## Crystals of four elements: formation energy and volume per atom

The numbers in this table are calculated, not measured: formation energy and volume per atom for 8 crystals of four elements, from PBEsol runs in VASP 6.6.1. Mean atomic mass is worked out from the formula, not computed in the runs.

| crystal | structure | formation energy (eV/atom) | mean atomic mass (u) | volume per atom (Å³) |
|---|---|---|---|---|
| TiMnIn2Te4 | I-42m | −0.2289 | 105 | 28.8 |
| Ba6BiAsN2 | Fm-3m | −0.8273 | 114 | 31.7 |
| ZrSiGeN4 | Pm | −0.8147 | 35 | 12.8 |
| ZrHf2VO8 | C2/m | −3.1817 | 52 | 10.2 |
| AlGaSiO | P3m1 | −0.5026 | 35 | 17.6 |
| Cd2SnPb2S5 | R3m | −0.5151 | 92 | 22.8 |
| Rb2DyCuCl6 | Fm-3m | −1.8084 | 61 | 26.3 |
| GeSnSeS3 | C2/m | −0.3138 | 61 | 22.0 |

Volume per atom and mean atomic mass tend to go up together here: where the volume per atom is larger, the mean atomic mass is mostly higher as well. AlGaSiO and ZrHf2VO8 don't fit this. The volume per atom of AlGaSiO is larger (17.6 Å³ vs. 10.2 Å³), but its mean atomic mass of 35 u is lower than the 52 u of ZrHf2VO8. Ba6BiAsN2 comes out with the largest volume per atom, 31.7 Å³. The smallest volume per atom belongs to ZrHf2VO8, at 10.2 Å³.